I calculated the volume per atom and density of 10 crystals that contain niobium with PBEsol, using VASP, and collected the results in the table below. The mean atomic mass is not a result of the calculations. It follows directly from each formula.

\begin{tabular}{lrrrr}
\hline
crystal & structure & volume per atom (Å³) & density (g/cm³) & mean atomic mass (u) \\
\hline
NbHg2Sb3 & P2\_1 & 24.1 & 9.88 & 143.23 \\
Nb3O & Pm-3n & 14.7 & 8.31 & 73.68 \\
LiNbO3 & R3c & 10.5 & 4.68 & 29.57 \\
NbHg2Sb3 & Cmmm & 26.0 & 9.15 & 143.23 \\
NbVRe & Fmm2 & 14.9 & 12.23 & 110.02 \\
Nb2GeSb4 & P1 & 23.4 & 7.54 & 106.50 \\
ScNb & WC type & 19.8 & 5.77 & 68.93 \\
NbP & CsCl type & 14.6 & 7.04 & 61.94 \\
NbSb & wurtzite & 21.4 & 8.34 & 107.33 \\
Nb2BiN & R-3m & 16.5 & 10.29 & 102.20 \\
\hline
\end{tabular}

Of all the crystals here, NbVRe has the highest density (12.23 g/cm³) and LiNbO3 the lowest density (4.68 g/cm³). I see a tendency for crystals with a higher density to have a higher mean atomic mass too, with some exceptions. Compare Nb2BiN with NbHg2Sb3 (Cmmm). With 10.29 g/cm³ against 9.15 g/cm³, Nb2BiN has a higher density, yet its mean atomic mass of 102.20 u is lower than the 143.23 u of NbHg2Sb3 (Cmmm). The larger volume per atom of NbHg2Sb3 (Cmmm) explains why it is less dense than Nb2BiN despite its heavier atoms. It is 26.0 Å³, while that of Nb2BiN is 16.5 Å³. Because density is mean atomic mass divided by volume per atom, this is the whole reason.